### The minimum direct gap and mean nearest-neighbour distance of single layers

This table covers 9 single layers. Their minimum direct gap and mean nearest-neighbour distance were obtained from calculations with PBEsol in the unnamed plane-wave code.

```
crystal    minimum direct gap (eV)  mean nearest-neighbour distance (Å)
Bi2TeSeS                     1.285                                 2.88
ZnGeSn2O4                    2.558                                 2.01
W4S3O5                       1.827                                 2.11
In3SbTe6                     0.560                                 2.86
Y2Sb4Te9                     1.008                                 2.98
SiSnSe3S                     0.495                                 2.45
WMoO6                        2.172                                 1.77
WMoTe3S                      1.299                                 2.55
CrMoO6                       1.551                                 1.70
```

Among the crystals listed, Y2Sb4Te9 has the largest mean nearest-neighbour distance, at 2.98 Å, and CrMoO6 the smallest mean nearest-neighbour distance, at 1.70 Å. In most pairs of crystals, the one whose mean nearest-neighbour distance is larger has the smaller minimum direct gap. One departure from the trend concerns Bi2TeSeS and SiSnSe3S. The mean nearest-neighbour distance is 2.88 Å for Bi2TeSeS and 2.45 Å for SiSnSe3S, while the minimum direct gap is 1.285 eV and 0.495 eV respectively, so the minimum direct gap of Bi2TeSeS is larger.